### Calculated defect formation energy and outward shift of the neighbours for hafnium vacancies

For 10 hafnium vacancies, defect formation energy and outward shift of the neighbours were calculated with PET-OMat-S using UPET 0.3.1. The results are given below.

| crystal | crystal structure | defect | defect formation energy (eV) | mean outward shift of neighbours (Å) |
|---|---|---|---|---|
| Hf4C3N | Pm-3m | Hf vacancy (next to 4 C and 2 N), cell of 31 atoms | 6.5 | 0.104 |
| Zr2Hf3C2N3 | Cm | Hf vacancy (site 3 of 3), cell of 29 atoms | 4.2 | 0.118 |
| Hf3TaNb2N6 | P3m1 | Hf vacancy (site 3 of 3), cell of 47 atoms | 2.7 | 0.060 |
| HfTiNbN3 | Imm2 | Hf vacancy, cell of 29 atoms | 2.3 | 0.072 |
| HfPbO3 | Pbam | Hf vacancy, cell of 39 atoms | 13.8 | 0.239 |
| HfO2 | P2_1/c | Hf vacancy, cell of 23 atoms | 16.3 | 0.190 |
| Hf2S | P6_3/mmc | Hf vacancy, cell of 23 atoms | 1.2 | 0.015 |
| HfN | I4/mmm | Hf vacancy, −1% biaxial strain in the (001) plane, cell of 31 atoms | 1.8 | 0.040 |
| Hf2Mn | Fd-3m | Hf vacancy (14-fold site), cell of 23 atoms | 3.1 | 0.023 |
| ZrHfCN | R3m | Hf vacancy, cell of 27 atoms | 5.3 | 0.127 |

The largest value of outward shift of the neighbours is found for the Hf vacancy in HfPbO3, the smallest for the Hf vacancy in Hf2S. The two values are 0.239 Å and 0.015 Å. Crystals with a higher defect formation energy mostly have a larger outward shift of the neighbours as well. Compare the Hf vacancy in Hf2Mn (defect formation energy 3.1 eV, outward shift of the neighbours 0.023 Å) with the Hf vacancy in HfTiNbN3 (defect formation energy 2.3 eV, outward shift of the neighbours 0.072 Å). Here the crystal with the higher defect formation energy has the smaller outward shift of the neighbours. All defects are treated as neutral, with energies given for exchange of atoms with the pure elements.